The following table contains calculated band gap and mean nearest-neighbour distance for 10 crystals that contain rubidium. All calculations used PBE and were run in VASP.

| crystal | structure | band gap (eV) | mean nearest-neighbour distance (Å) |
|---|---|---|---|
| Rb6ScAlO6 | Cm | 2.5 | 2.28 |
| Rb4SnO4 | P-1 | 2.2 | 2.38 |
| RbCdF3 | cubic perovskite | 3.1 | 2.44 |
| Rb2CdHgF6 | Fm-3m | 1.7 | 2.45 |
| RbCu4S3 | P4/mmm | 0.0 | 2.48 |
| Rb2CuBiCl6 | P4/mmm | 0.0 | 2.78 |
| Rb3KSeS4 | R3m | 1.5 | 2.81 |
| RbK3Se2Br12 | P-4m2 | 1.7 | 2.86 |
| RbAu5 | P6/mmm | 0.0 | 2.92 |
| RbCl | rock salt | 4.8 | 3.35 |

For the crystals considered here, knowing the mean nearest-neighbour distance gives little indication of the band gap. Band gaps calculated with PBE are usually smaller than measured values.